Below are the volume per atom, maximum zone-centre phonon frequency without LO shift and minimum optical phonon frequency of 8 crystals of two elements. Each value was computed with PBE in ABINIT.

```
crystal	volume per atom (Å³)	max. phonon at Γ, no LO shift (cm⁻¹)	min. optical phonon at Γ (cm⁻¹)
VH2 (fluorite)	6.21	1352.28	1150
SnO2 (P4_2/nmc)	11.94	685.15	39
In2O3 (R-3c)	13.26	564.36	116
CaH2 (fluorite)	13.31	929.68	652
Li3Sb (Fm-3m)	17.58	330.90	166
AlP (wurtzite)	20.88	427.40	105
CaSi2 (P4_132)	21.59	444.30	72
TeSe5 (C2)	29.41	219.62	47
```

There is a general tendency for the volume per atom to be smaller where the maximum zone-centre phonon frequency without LO shift is higher. Compare CaSi2 (maximum zone-centre phonon frequency without LO shift 444.30 cm⁻¹, volume per atom 21.59 Å³) with Li3Sb (maximum zone-centre phonon frequency without LO shift 330.90 cm⁻¹, volume per atom 17.58 Å³). The maximum zone-centre phonon frequency without LO shift is higher for CaSi2, but the volume per atom is larger, contrary to the tendency. No crystal in the table exceeds the volume per atom of TeSe5, which is 29.41 Å³, and none falls below that of VH2, which is 6.21 Å³.